### Degree of spin polarisation near the Fermi level, net spin moment per atom and density of states near the Fermi level for a set of crystals that contain lanthanum

This section reports the degree of spin polarisation near the Fermi level, net spin moment per atom and density of states near the Fermi level of 8 crystals that contain lanthanum. The values were computed at the SCAN level using VASP 6.6.1. The crystal structures had been relaxed with PBE before these calculations. Mean atomic masses are taken from the formula of each crystal.

| crystal | structure | degree of spin polarisation (%) | mean atomic mass (u) | net moment per atom (μB) | DOS within 0.2 eV of the Fermi level (states/eV per atom) |
|---|---|---|---|---|---|
| LaTiAl2O6 | P-3m1 | 100.00 | 33.7 | 0.10 | 0.34 |
| LaYTi2O6 | Pm | 99.99 | 42.0 | 0.20 | 0.17 |
| LaRuBi2O6 | R3 | 99.97 | 75.4 | 0.10 | 0.37 |
| LaV2AgO6 | P4/mmm | 99.79 | 44.5 | 0.20 | 0.24 |
| LaFeSe3 | cubic perovskite | 64.48 | 86.3 | 0.68 | 0.72 |
| LaFeTe3 | cubic perovskite | 62.48 | 115.5 | 0.64 | 1.20 |
| LaFeS3 | cubic perovskite | 58.86 | 58.2 | 0.70 | 0.54 |
| LaMnPb2 | I4/mmm | 4.57 | 152.1 | 1.08 | 0.53 |

The net spin moment per atom decreases at every step of the series LaFeS3 0.70 μB, LaFeSe3 0.68 μB, LaFeTe3 0.64 μB. Where the net spin moment per atom is larger, the degree of spin polarisation near the Fermi level is mostly lower.

LaYTi2O6 and LaRuBi2O6 run against this tendency. LaYTi2O6 has the larger net spin moment per atom (0.20 μB against 0.10 μB), yet its degree of spin polarisation near the Fermi level is higher (99.99 % against 99.97 %). The 4 crystals that contain oxygen have a mean net spin moment per atom of 0.15 μB. For the others, the mean is 0.78 μB.